### Computed formation energy, minimum optical phonon frequency, mean nearest-neighbour distance and elastic constant C12 of crystals of space group I-4

The table below lists the formation energy, minimum optical phonon frequency, mean nearest-neighbour distance and elastic constant C12 of 15 crystals of space group I-4, all calculated with PET-OMat-S+D3(BJ) in UPET.

| crystal | formation energy (eV/atom) | min. optical phonon at Γ (cm⁻¹) | mean nearest-neighbour distance (Å) | C12 (GPa) |
|---|---|---|---|---|
| YPS4 | -1.034 | 82.9 | 2.168 | 17.9 |
| ZnAlGaSe4 | -0.707 | 78.2 | 2.419 | 30.4 |
| Mg5Te4Se | -0.886 | 54.6 | 2.675 | 31.4 |
| Cd5Te4Se | -0.389 | 36.8 | 2.742 | 32.8 |
| AlGa4As5 | -0.313 | 84.0 | 2.457 | 40.9 |
| Cu2SnPbSe4 | -0.199 | 17.6 | 2.503 | 42.6 |
| MgCdSn2As4 | -0.155 | 39.5 | 2.614 | 43.2 |
| AlGaCu2Te4 | -0.230 | 49.8 | 2.574 | 47.1 |
| MgCdSn2P4 | -0.190 | 65.5 | 2.522 | 48.8 |
| TiCu2PbSe4 | -0.417 | 28.1 | 2.472 | 52.2 |
| In4SeC2S | 0.151 | 62.4 | 2.304 | 60.7 |
| Ga4SeC2S | -0.156 | 103.4 | 2.104 | 65.0 |
| Mg2SiSnN4 | -0.898 | 222.3 | 1.884 | 101.0 |
| YAlGa2N4 | -0.992 | 177.5 | 1.970 | 126.8 |
| TiSi5N8 | -1.178 | 129.5 | 1.751 | 222.2 |

The minimum optical phonon frequency is highest for Mg2SiSnN4 and lowest for Cu2SnPbSe4, at 222.3 cm⁻¹ and 17.6 cm⁻¹ respectively. A higher minimum optical phonon frequency tends to go with a smaller mean nearest-neighbour distance, although not in every case. One exception is Mg5Te4Se against Cu2SnPbSe4: Mg5Te4Se has the higher minimum optical phonon frequency (54.6 cm⁻¹ against 17.6 cm⁻¹), yet its mean nearest-neighbour distance is larger, at 2.675 Å compared with 2.503 Å. Of the crystals in the table, 3 contain nitrogen. Their mean minimum optical phonon frequency is 176.4 cm⁻¹, while that of the others is 58.6 cm⁻¹.

Calculations of this kind do not show whether all of these crystals can be made, and some of them exist only on paper.